# Calculated mean nearest-neighbour distance and work function of films with (110) faces that contain nitrogen

Using Quantum ESPRESSO with PBEsol, we calculated the mean nearest-neighbour distance and work function of 9 films with (110) faces that contain nitrogen. Here are the numbers.

```json
[
  {"crystal": "GaB2N3(110)", "crystal structure": "–", "film": "8 Å, Ga at the surface", "mean nearest-neighbour distance (Å)": 1.609, "work function (eV)": 3.10},
  {"crystal": "Ti2N(110)", "crystal structure": "I4_1/amd", "film": "4.4 Å", "mean nearest-neighbour distance (Å)": 1.953, "work function (eV)": 3.33},
  {"crystal": "AlN(110)", "crystal structure": "rock salt", "film": "4.3 Å", "mean nearest-neighbour distance (Å)": 1.985, "work function (eV)": 4.41},
  {"crystal": "HfTi2N3(110)", "crystal structure": "I4/mmm", "film": "8.7 Å", "mean nearest-neighbour distance (Å)": 2.055, "work function (eV)": 2.55},
  {"crystal": "Ti2NbN3(110)", "crystal structure": "I4/mmm", "film": "8.6 Å", "mean nearest-neighbour distance (Å)": 2.064, "work function (eV)": 3.00},
  {"crystal": "HfTi2CN2(110)", "crystal structure": "I4/mmm", "film": "8.8 Å", "mean nearest-neighbour distance (Å)": 2.069, "work function (eV)": 3.09},
  {"crystal": "ZrTiN2(110)", "crystal structure": "P4/mmm", "film": "8.8 Å", "mean nearest-neighbour distance (Å)": 2.104, "work function (eV)": 2.42},
  {"crystal": "Hf2CN(110)", "crystal structure": "P4/mmm", "film": "4.6 Å", "mean nearest-neighbour distance (Å)": 2.193, "work function (eV)": 2.75},
  {"crystal": "ZrHfN2(110)", "crystal structure": "P4/mmm", "film": "6.8 Å", "mean nearest-neighbour distance (Å)": 2.200, "work function (eV)": 2.32}
]
```

Broadly speaking, the crystals whose work function is larger are the ones whose mean nearest-neighbour distance is smaller. One exception is AlN(110) compared with GaB2N3(110): AlN(110) has the larger work function of the two (4.41 eV against 3.10 eV), yet its mean nearest-neighbour distance is larger (1.985 Å against 1.609 Å).

A further exception shows up for HfTi2CN2(110) and HfTi2N3(110). With 3.09 eV against 2.55 eV, HfTi2CN2(110) has the larger work function of the two, while its mean nearest-neighbour distance (2.069 Å) is larger than that of HfTi2N3(110) (2.055 Å). The work function barely differs between GaB2N3(110) (3.10 eV) and HfTi2CN2(110) (3.09 eV), yet the mean nearest-neighbour distance is 1.609 Å for the first and 2.069 Å for the second. If we take only the 4 crystals that contain hafnium, the mean work function is 2.68 eV. For the rest it is 3.25 eV. The work function is largest for AlN(110) (4.41 eV) and smallest for ZrHfN2(110) (2.32 eV).